Using UPET with PET-OMAD-S, we computed the substitution energy and distance to the site's neighbours of 9 sulfur-doped crystals, and the table reports the results.

```
crystal       crystal structure                            defect  substitution energy (eV)  mean distance to neighbours (Å)
CdSnSb2                     R3m         S-doped, cell of 28 atoms                     -0.07                             2.72
ZrHfCN                      R3m         S-doped, cell of 28 atoms                      0.12                             2.46
NaMgAs                   P4/nmm         S-doped, cell of 24 atoms                     -0.89                             3.07
SiGe                       P3m1         S-doped, cell of 24 atoms                      1.04                             2.50
GaBi                zinc blende         S-doped, cell of 32 atoms                     -0.71                             2.52
SiSn                       Pmma         S-doped, cell of 32 atoms                     -0.74                             2.72
BaIr2P2                  I4/mmm         S-doped, cell of 25 atoms                      0.80                             2.41
MgZrSb2                    R-3m         S-doped, cell of 28 atoms                     -1.84                             2.71
Bi2Sb4Te3Se6                  –  S-doped, sheet, cell of 30 atoms                      0.07                             2.67
```

The largest distance to the site's neighbours in the table belongs to S-doped NaMgAs (3.07 Å), and the smallest to S-doped BaIr2P2 (2.41 Å). A higher substitution energy is mostly accompanied by a smaller distance to the site's neighbours in this set, though not in every case. Compared with S-doped MgZrSb2, S-doped CdSnSb2 has a higher substitution energy (-0.07 eV versus -1.84 eV) but a distance to the site's neighbours that is larger (2.72 Å versus 2.71 Å), contrary to the general tendency. Defect energies are for neutral defects, with atoms exchanged with the pure elements.